### Maximum atomic spin moment and volume per atom of crystals of space group Cmc2_1

Each of the 10 crystals of space group Cmc2_1 in the table was calculated with PBE+U in VASP 6.6.1, and the table gives the resulting maximum atomic spin moment and volume per atom.

```
crystal     max. spin moment of an atom (μB)  volume per atom (Å³)
BaInCo4O7                                2.9                  13.5
VFeO3F                                   4.3                  11.2
Mn2In3CoO9                               3.8                  11.9
V3Zn2CoO8                                2.7                  11.1
MnSb2O5                                  4.5                  13.7
Mn2Bi3O7                                 4.3                  14.5
SrEuNb2O7                                6.7                  14.5
EuNiF4                                   6.7                  14.1
CaNi2Pb2O7                               1.8                  12.7
Cr2SnO5                                  3.0                  13.5
```

Crystals with a larger volume per atom tend to have a larger maximum atomic spin moment as well, though not in every case. A departure from this pattern is seen for BaInCo4O7 and VFeO3F. Their volumes per atom are 13.5 Å³ and 11.2 Å³, so BaInCo4O7 has the larger volume per atom, but the maximum atomic spin moments are 2.9 μB and 4.3 μB, so the maximum atomic spin moment of BaInCo4O7 is smaller.